### Data set of crystals that contain tin: mean nearest-neighbour distance and density

The table below gives mean nearest-neighbour distance and density for 9 crystals that contain tin, calculated with PET-OMat-S using UPET. No calculation went into the mean atomic mass. It is derived from the formula of each crystal.

| crystal | mean nearest-neighbour distance (Å) | mean atomic mass (u) | density (g/cm³) |
|---|---|---|---|
| TiSn (NiAs type) | 2.82 | 83.3 | 6.2 |
| SnPb2SeS2 (Imm2) | 2.96 | 112.7 | 6.8 |
| SnPbO3 (Amm2) | 2.13 | 74.8 | 8.6 |
| HfSn3O8 (Pmmm) | 2.09 | 55.2 | 7.2 |
| GeSn2Pb5 (P3m1) | 2.89 | 168.3 | 7.1 |
| FeCo2Sn3 (Cmmm) | 2.63 | 88.3 | 8.3 |
| Cu2ZnSnSe4 (I-42m) | 2.46 | 78.4 | 5.5 |
| SnPbSeS (R3m) | 2.97 | 109.2 | 6.6 |
| CsSnI3 (Pnma) | 3.32 | 126.5 | 4.4 |

As a rule, the mean atomic mass is higher where the mean nearest-neighbour distance is larger. This is a tendency, not a strict law. SnPbSeS and GeSn2Pb5 are an example where the tendency fails: the mean nearest-neighbour distance of SnPbSeS is larger (2.97 Å against 2.89 Å), and still its mean atomic mass, 109.2 u, is lower than the 168.3 u found for GeSn2Pb5. The mean nearest-neighbour distance ranges from 2.09 Å for HfSn3O8 to 3.32 Å for CsSnI3.